Here are minimum optical phonon frequency and formation energy for 7 crystals that contain tellurium. The calculations used LDA and were carried out in VASP 6.6.1.

| crystal | min. optical phonon at Γ (cm⁻¹) | formation energy (eV/atom) |
|---|---|---|
| WMoTe2S2 (P-6m2) | 27.5 | -0.5808 |
| KCuTe (P4/nmm) | -47.1 | -0.5228 |
| Zn3Te2Se (I-4m2) | 52.5 | -0.4627 |
| ZnTe (wurtzite) | 42.6 | -0.3867 |
| SnPbTe2 (R-3m) | 35.9 | -0.3201 |
| HgCdTe2 (P3m1) | 22.7 | -0.2413 |
| SnSb2Te4 (R-3m) | 38.6 | -0.1683 |

The formation energy ranges from -0.5808 eV/atom for WMoTe2S2 to -0.1683 eV/atom for SnSb2Te4. The minimum optical phonon frequencies and the formation energies in this table are not clearly related. In the phonon table, imaginary frequencies are listed with a minus sign. Any entry of this kind means the structure is not stable in this form.